For 15 crystals that contain oxygen, the table gives the maximum zone-centre phonon frequency without LO shift, minimum optical phonon frequency and density that MACE-MPA-0 calculations in MACE 0.3.16 yield.

```
crystal    structure  max. phonon at Γ, no LO shift (cm⁻¹)  min. optical phonon at Γ (cm⁻¹)  density (g/cm³)
Si3SO8            C2                                  1126                          −108.23             2.34
Cd2SeSO8        Amm2                                  1088                            52.68             4.40
NbWO5           I4mm                                   848                          −302.12             4.41
KYSn2O6        Fm-3m                                   814                          −285.32             5.69
SrTi2SnO6      Fm-3m                                   797                          −166.18             5.38
HfZn4SiO8        I-4                                   792                            72.08             5.47
ScAlGa2O6      P-6m2                                   778                            77.25             4.68
TaNbTl6O8       Amm2                                   776                           −39.04             7.49
Hf2TiVO8       P-42m                                   765                           −47.58             7.65
LaMgAlO4        Aem2                                   754                           −90.76             4.43
Zr2HfVO8        Amm2                                   672                          −204.79             6.61
HfNbSn2O6     P4/mmm                                   627                          −115.09             7.16
TaNb3O8         C2/m                                   615                          −165.64             6.67
LuScO3          R-3c                                   598                          −238.20             6.59
Eu3CoO4        Pm-3m                                   309                          −125.27             8.04
```

Crystals with a higher maximum zone-centre phonon frequency without LO shift mostly have a lower density. The tendency does not hold for Hf2TiVO8 and LuScO3. Although Hf2TiVO8 has a higher maximum zone-centre phonon frequency without LO shift (765 cm⁻¹ against 598 cm⁻¹), its density is higher than that of LuScO3 (7.65 g/cm³ against 6.59 g/cm³).

KYSn2O6 and LaMgAlO4 also break the tendency: KYSn2O6 has the higher maximum zone-centre phonon frequency without LO shift, 814 cm⁻¹ against 754 cm⁻¹, but its density of 5.69 g/cm³ is higher than the 4.43 g/cm³ of LaMgAlO4. Hf2TiVO8 and LaMgAlO4 have nearly the same maximum zone-centre phonon frequency without LO shift (765 cm⁻¹ and 754 cm⁻¹) but clearly different densities (7.65 g/cm³ and 4.43 g/cm³).

We write imaginary phonon frequencies as negative values in the table. When one appears, the structure is not stable in the form shown.